Maximum gap near the Fermi level and maximum atomic spin moment of chromium-doped crystals

The maximum gap near the Fermi level and maximum atomic spin moment of 9 chromium-doped crystals were calculated with HSE06 in VASP 6.6.1, and the results are collected in the following table. All values refer to crystal structures that had been relaxed with r2SCAN in an earlier step.

| crystal | crystal structure | defect | max. gap near the Fermi level (eV) | max. spin moment of an atom (μB) |
|---|---|---|---|---|
| MnGa2Se4 | I-4 | Cr-doped, cell of 35 atoms | 1.91 | 4.47 |
| BiFeO3 | R3c | Cr-doped, cell of 30 atoms | 2.88 | 4.16 |
| Cu2ZnSnSe4 | I-4 | Cr-doped, cell of 32 atoms | 0.25 | 4.06 |
| Cu2O | Pn-3m | Cr-doped, cell of 24 atoms | 0.99 | 3.96 |
| ZnTe | zinc blende | Cr-doped, cell of 32 atoms | 1.55 | 3.93 |
| Cu2ZnSnS4 | I-4 | Cr-doped, cell of 32 atoms | 0.25 | 3.73 |
| ZnS | wurtzite | Cr-doped, cell of 36 atoms | 1.10 | 3.60 |
| SnSeS | Imma | Cr-doped, cell of 24 atoms | 0.35 | 3.05 |
| Si3Ge2SnN8 | Pm | Cr-doped, cell of 28 atoms | 2.63 | 1.94 |

The maximum atomic spin moment shows no systematic dependence on the maximum gap near the Fermi level for these crystals. Among the entries, 3 crystals contain copper. Their mean maximum gap near the Fermi level is 0.50 eV, against 1.74 eV for the rest of the table.